**A table of point defects in crystals that contain iridium with their maximum shift of a host atom and outward shift of the neighbours**

The following table collects the maximum shift of a host atom and outward shift of the neighbours for 9 point defects in crystals that contain iridium. Every entry comes from a calculation with PBE in VASP.

```
crystal     crystal structure                                                                             defect  max. shift of a host atom (Å)  mean outward shift of neighbours (Å)
SrIrO3                   Cmcm                                                       Ir vacancy, cell of 29 atoms                           0.50                                  0.24
RhIrO4                   Cmmm                                                Ir-on-Rh antisite, cell of 24 atoms                           0.01                                 -0.01
NiPd2IrGe2              P-4m2                                                       Pd vacancy, cell of 23 atoms                           0.11                                 -0.01
Mn3Ir                P6_3/mmc                                                Ir-on-Mn antisite, cell of 24 atoms                           0.06                                  0.03
Ti2PdIrSi4                 Pm                                                       Pd vacancy, cell of 31 atoms                           0.54                                 -0.18
IrTeSe                     R3                                         Se vacancy (site 2 of 2), cell of 23 atoms                           0.35                                  0.00
PdPt2IrSi4                 Pm  Si vacancy (site 3 of 4), +2% biaxial strain in the (001) plane, cell of 31 atoms                           0.16                                  0.00
PtIrSi2                P2_1/m                                                       Pt vacancy, cell of 31 atoms                           0.11                                 -0.04
IrO2                 P4_2/mnm                                                        O vacancy, cell of 23 atoms                           0.21                                 -0.13
```

The maximum shift of a host atom ranges from 0.01 Å for the Ir-on-Rh antisite in RhIrO4 up to 0.54 Å for the Pd vacancy in Ti2PdIrSi4. Comparing outward shift of the neighbours with maximum shift of a host atom, we find no clear relation between the two in this table.